Density of states near the Fermi level, work function and net spin moment per atom results for films that contain rhodium

For 6 films that contain rhodium, the density of states near the Fermi level, work function and net spin moment per atom were calculated at the AM05 level in SIESTA. The results are tabulated below. Before these calculations, all structures were relaxed with PBEsol.

| crystal | film | DOS within 0.2 eV of the Fermi level (states/eV per atom) | work function (eV) | net moment per atom (μB) |
|---|---|---|---|---|
| AlCoRh2(100) | 8 Å, Al at the surface | 1.2 | 4.71 | 0.534 |
| CsKRhF6(10-10) | 10 Å, Cs at the surface | 0.8 | 4.16 | 0.111 |
| CoNiRh2(100) | 8 Å, Ni at the surface | 1.6 | 4.98 | 0.923 |
| CoRh2Ru(100) | 8 Å, Ru at the surface | 1.6 | 5.15 | 0.413 |
| CoRh(100) | 8 Å, Co at the surface | 1.5 | 4.94 | 1.202 |
| K2RhF6(10-10) | 10 Å, K at the surface | 0.8 | 5.06 | 0.111 |

In most cases, the crystals with the higher density of states near the Fermi level also showed the larger net spin moment per atom. Against the tendency, CoRh2Ru(100) shows a higher density of states near the Fermi level than CoRh(100) (1.6 states/eV per atom vs. 1.5 states/eV per atom), while its net spin moment per atom is smaller (0.413 μB vs. 1.202 μB).